### Crystals of space group Ama2: mean nearest-neighbour distance and lattice parameter b

Each row is one of 7 crystals of space group Ama2. The columns give the mean nearest-neighbour distance and lattice parameter b. These are calculated values (PBE, SIESTA).

```
crystal  mean nearest-neighbour distance (Å)   b (Å)
Ni2CuSn                               2.5678   9.435
AuPd2Sn                               2.8040  10.277
SiGe                                  2.4146  11.281
TaW2Mo                                2.6381   7.245
Nb2VSn                                2.6748   7.352
TaW                                   2.6664   7.337
WMo                                   2.6074   7.158
```

We find no clear link between lattice parameter b and mean nearest-neighbour distance in this data.